# Survey of point defects in crystals that contain indium with respect to maximum gap near the Fermi level and maximum atomic spin moment

The following table contains 12 point defects in crystals that contain indium. For each, the maximum gap near the Fermi level and maximum atomic spin moment were computed with HSEsol in VASP. The geometries were taken from an earlier relaxation carried out with PBEsol.

| crystal | crystal structure | defect | max. gap near the Fermi level (eV) | max. spin moment of an atom (μB) |
|---|---|---|---|---|
| AlInP2 | P3m1 | 11.1% Pb | 0.740 | 0.1 |
| InFe3O6 | R3 | Hg-doped, cell of 40 atoms | 2.280 | 4.2 |
| GaInAs2 | R3m | Ga-on-As antisite (next to 1 Ga and 3 In), cell of 28 atoms | 0.422 | 0.0 |
| Sc2AlInO6 | R3 | Ce-doped, cell of 40 atoms | 3.347 | 1.0 |
| In2AsP | P3m1 | P-on-In antisite (next to 1 As and 3 P), cell of 36 atoms | 0.727 | 0.0 |
| InTlTe5 | I-4 | Te vacancy (4-fold site), cell of 27 atoms | 0.454 | 0.0 |
| In2SeS | – | 11.1% Sb, sheet | 1.406 | 0.3 |
| Al4GaInN6 | P3m1 | C-doped, cell of 36 atoms | 2.013 | 0.3 |
| In3BiO6 | R3 | In vacancy (site 1 of 3), cell of 29 atoms | 0.597 | 0.1 |
| GaIn3N4 | P3m1 | N vacancy (site 1 of 4), cell of 31 atoms | 1.404 | 0.1 |
| InAs | wurtzite | O-doped, −2% biaxial strain in the (0001) plane, cell of 36 atoms | 0.278 | 0.0 |
| InCuO2 | P6_3/mmc | Cu vacancy, cell of 31 atoms | 1.419 | 0.2 |

Crystals with a larger maximum gap near the Fermi level tend to have a larger maximum atomic spin moment as well, although the relation is not strict. Not every pair follows the trend, however. Ce-doped Sc2AlInO6 has a larger maximum gap near the Fermi level than Hg-doped InFe3O6, with 3.347 eV compared with 2.280 eV, but its maximum atomic spin moment of 1.0 μB is smaller than the 4.2 μB of Hg-doped InFe3O6.

The maximum gap near the Fermi level ranges from 0.278 eV for O-doped InAs to 3.347 eV for Ce-doped Sc2AlInO6. The mean maximum gap near the Fermi level is 0.476 eV for the 3 crystals that contain arsenic and 1.518 eV for all other crystals in the table.